Density and mean nearest-neighbour distance of crystals of space group P3m1, a worked exercise

Consider the following 9 crystals of space group P3m1. Their density and mean nearest-neighbour distance were calculated using UPET 0.3.1 at the PET-OMAD-S level, and the results are given in the table. We should add that the mean atomic mass comes from the formula of each crystal rather than from the calculations.

| crystal | density (g/cm³) | mean nearest-neighbour distance (Å) | mean atomic mass (u) |
|---|---|---|---|
| GaBSbN | 6.0 | 1.8514 | 54 |
| Sc5BN6 | 3.4 | 1.9577 | 27 |
| Ga2PN | 4.9 | 2.0638 | 46 |
| Ga2AsN | 5.7 | 2.0933 | 57 |
| Zr5TaC4 | 7.5 | 2.2326 | 69 |
| Cu2AsBr | 5.9 | 2.3291 | 70 |
| AlGa5In2P8 | 4.1 | 2.3906 | 53 |
| Zn3Pb3TeS5 | 5.6 | 2.4749 | 92 |
| Ga2InBi3 | 7.2 | 2.7682 | 147 |

As a general tendency, where the mean atomic mass is higher, the density is higher too. Compare Zn3Pb3TeS5 with GaBSbN. The mean atomic mass of Zn3Pb3TeS5 is higher (92 u against 54 u), while its density is lower (5.6 g/cm³ against 6.0 g/cm³). Although the atoms of Zn3Pb3TeS5 are heavier, it is the less dense of the two because they take up more room: 27.2 Å³ per atom against 14.9 Å³ for GaBSbN. Since density is the mean atomic mass divided by the volume per atom, this accounts for the difference entirely. Although GaBSbN and AlGa5In2P8 share practically the same mean atomic mass (54 u, 53 u), their densities of 6.0 g/cm³ and 4.1 g/cm³ are clearly apart. Of all the crystals listed, Zr5TaC4 has the highest density (7.5 g/cm³) and Sc5BN6 the lowest (3.4 g/cm³).